**Calculated volume per atom, density, density of states near the Fermi level and band gap for crystals that contain aluminium**

Using VASP with SCAN, we calculated the volume per atom, density, density of states near the Fermi level and band gap of 12 crystals that contain aluminium. The table summarises these values.

| crystal | volume per atom (Å³) | density (g/cm³) | DOS within 0.2 eV of the Fermi level (states/eV per atom) | band gap (eV) |
|---|---|---|---|---|
| AlP (rock salt) | 15.926 | 3.02 | 0.29 | 0.00 |
| TiAl5Cu (P4/mmm) | 15.477 | 3.78 | 0.56 | 0.00 |
| TiAl (R-3m) | 16.587 | 3.75 | 1.05 | 0.00 |
| AlP (WC type) | 16.468 | 2.92 | 0.27 | 0.00 |
| Ti2AlC (R3m) | 13.834 | 4.04 | 0.33 | 0.00 |
| TaAl2Cu (P4/mmm) | 14.433 | 8.58 | 0.26 | 0.00 |
| TiAl5Rh (P4/mmm) | 15.803 | 4.29 | 0.36 | 0.00 |
| TaAl3 (I4/mmm) | 15.472 | 7.03 | 0.15 | 0.00 |
| TaAl (P-3m1) | 16.815 | 10.27 | 0.57 | 0.00 |
| Al3Pd2 (P-3m1) | 15.585 | 6.26 | 0.21 | 0.00 |
| AlGaAsN (Pmm2) | 15.998 | 4.82 | 0.10 | 0.00 |
| HfTaAl4 (F-43m) | 16.098 | 8.04 | 0.43 | 0.00 |

For the density, the two extremes are TaAl, at 10.27 g/cm³, and AlP (WC type), at 2.92 g/cm³. Knowing the density of states near the Fermi level of a crystal here tells us little about its density. Although TiAl5Cu and TaAl share nearly the same density of states near the Fermi level, 0.56 states/eV per atom and 0.57 states/eV per atom, they differ clearly in density, which is 3.78 g/cm³ for TiAl5Cu and 10.27 g/cm³ for TaAl.